This entry covers 6 crystals of space group Pmm2 that contain palladium. Their maximum atomic spin moment, degree of spin polarisation near the Fermi level and density of states near the Fermi level come from r2SCAN calculations run in VASP. All calculations start from structures that had already been relaxed with PBE. Keep in mind that the mean atomic mass comes straight from the formula, not from the calculations.

| crystal | mean atomic mass (u) | max. spin moment of an atom (μB) | degree of spin polarisation (%) | DOS within 0.2 eV of the Fermi level (states/eV per atom) |
|---|---|---|---|---|
| Co2NiPd | 71 | 2.0 | 70.6 | 0.98 |
| CoNiPd2 | 83 | 2.2 | 70.9 | 0.83 |
| MnCoPd3Pt3 | 127 | 4.1 | 21.4 | 0.73 |
| MnCoNi3Pd3 | 76 | 4.0 | 58.2 | 0.66 |
| Fe2Ni3Pd2Pt | 87 | 3.4 | 46.7 | 0.64 |
| Fe2CoNi3Pd2 | 70 | 3.3 | 35.9 | 0.48 |

In general, where the maximum atomic spin moment is larger, the degree of spin polarisation near the Fermi level is lower, with some exceptions. It does not hold for MnCoNi3Pd3 and Fe2CoNi3Pd2. Here the crystal with the larger maximum atomic spin moment, MnCoNi3Pd3 (4.0 μB against 3.3 μB), is also the one whose degree of spin polarisation near the Fermi level is higher (58.2 % against 35.9 %).